The following table contains calculated minimum optical phonon frequency and volume per atom for 13 crystals of space group Amm2. All calculations used MACE-MPA-0 and were run in MACE.

```json
[
  {"crystal": "Ta3Nb3Al4", "min. optical phonon at Γ (cm⁻¹)": 77.96, "volume per atom (Å³)": 17.10},
  {"crystal": "NbW2Mo3", "min. optical phonon at Γ (cm⁻¹)": 118.97, "volume per atom (Å³)": 16.18},
  {"crystal": "Hf3CoRu2As3", "min. optical phonon at Γ (cm⁻¹)": 43.49, "volume per atom (Å³)": 15.87},
  {"crystal": "Al5Cu", "min. optical phonon at Γ (cm⁻¹)": 53.78, "volume per atom (Å³)": 15.58},
  {"crystal": "Ta3CoPd2Ge3", "min. optical phonon at Γ (cm⁻¹)": 59.06, "volume per atom (Å³)": 15.31},
  {"crystal": "BaHf2PbO6", "min. optical phonon at Γ (cm⁻¹)": -28.21, "volume per atom (Å³)": 14.75},
  {"crystal": "TlSn2SbO6", "min. optical phonon at Γ (cm⁻¹)": 52.85, "volume per atom (Å³)": 14.46},
  {"crystal": "SrHf2PbO6", "min. optical phonon at Γ (cm⁻¹)": -29.10, "volume per atom (Å³)": 14.26},
  {"crystal": "CaHf2PbO6", "min. optical phonon at Γ (cm⁻¹)": -30.40, "volume per atom (Å³)": 13.94},
  {"crystal": "W4Si7Ge", "min. optical phonon at Γ (cm⁻¹)": 108.93, "volume per atom (Å³)": 13.71},
  {"crystal": "Al2B2AsN3", "min. optical phonon at Γ (cm⁻¹)": 83.39, "volume per atom (Å³)": 13.32},
  {"crystal": "Ti2CoNiSi2", "min. optical phonon at Γ (cm⁻¹)": 107.82, "volume per atom (Å³)": 13.05},
  {"crystal": "MnFeNi5Pd", "min. optical phonon at Γ (cm⁻¹)": 131.87, "volume per atom (Å³)": 11.96}
]
```

The values of minimum optical phonon frequency span the interval between -30.40 cm⁻¹, for CaHf2PbO6, and 131.87 cm⁻¹, for MnFeNi5Pd. We find no consistent trend linking the volume per atom to the minimum optical phonon frequency among the entries listed. Averaged over the 3 crystals that contain lead, the minimum optical phonon frequency is -29.24 cm⁻¹. For the other crystals the average is 83.81 cm⁻¹.

Any negative phonon frequency in the table should be read as an imaginary one, indicating that the structure is not stable as given.